I calculated the ionisation energy, band gap and electron affinity for 18 films with (100) faces with PBEsol+D3(BJ), using GPAW 26.7.0, and put the results in the table below. Before these calculations, the structures had been relaxed with r2SCAN, which is another method.

| crystal | crystal structure | film | ionisation energy (eV) | band gap (eV) | electron affinity (eV) |
|---|---|---|---|---|---|
| CsBaI3(100) | Pnma | 9.1 Å | 6.0 | 3.65 | 2.3 |
| Al2O3(100) | C2/m | 11.5 Å | 6.9 | 4.47 | 2.5 |
| Ga5As3P2(100) | Imm2 | 3.9 Å | 5.4 | 1.73 | 3.7 |
| Si5C(100) | I-4m2 | 5.4 Å, H-capped | 4.1 | 0.27 | 3.9 |
| Ga3Sb2As(100) | I-4m2 | 4.2 Å | 4.7 | 0.84 | 3.9 |
| Ge2Sn(100) | C2/m | 12.6 Å, H-capped | 4.1 | 0.22 | 3.9 |
| Ga5As4P(100) | Imm2 | 7.9 Å | 5.0 | 1.09 | 3.9 |
| Cd2TeSe(100) | P4/nmm | 8.3 Å | 4.9 | 0.91 | 3.9 |
| Ga2AsN(100) | Pmn2_1 | 7.1 Å | 5.3 | 1.27 | 4.0 |
| Ga2InSb3(100) | I-4m2 | 8.8 Å | 4.5 | 0.49 | 4.0 |
| In3As2P(100) | I-4m2 | 8.5 Å | 5.0 | 0.91 | 4.1 |
| AlGaInN3(100) | P2_1 | 9.8 Å | 5.4 | 1.34 | 4.1 |
| Ga2SeS(100) | Pmn2_1 | 9.3 Å | 5.2 | 1.10 | 4.1 |
| B2Te5(100) | I4/m | 11.5 Å | 4.8 | 0.55 | 4.3 |
| Al4GaP5(100) | Imm2 | 7.8 Å | 5.7 | 1.37 | 4.3 |
| Al3As2P(100) | I-4m2 | 10.0 Å | 5.3 | 0.81 | 4.5 |
| SnSiO4(100) | P-42_1m | 4.5 Å | 7.9 | 2.68 | 5.2 |
| GeO2(100) | rutile | 8.9 Å | 8.2 | 2.14 | 6.1 |

- Broadly, the crystals with a larger band gap are the ones with a higher ionisation energy, though there are exceptions.
- Ga5As4P(100) doesn't fit that tendency. Its band gap is larger than that of Al3As2P(100) (1.09 eV against 0.81 eV), yet its ionisation energy is lower (5.0 eV against 5.3 eV).
- The 3 crystals that contain oxygen have a mean band gap of 3.10 eV. The rest come to 1.10 eV.
- Of all the crystals listed, Al2O3(100) has the largest band gap and Ge2Sn(100) the smallest band gap: 4.47 eV and 0.22 eV, respectively.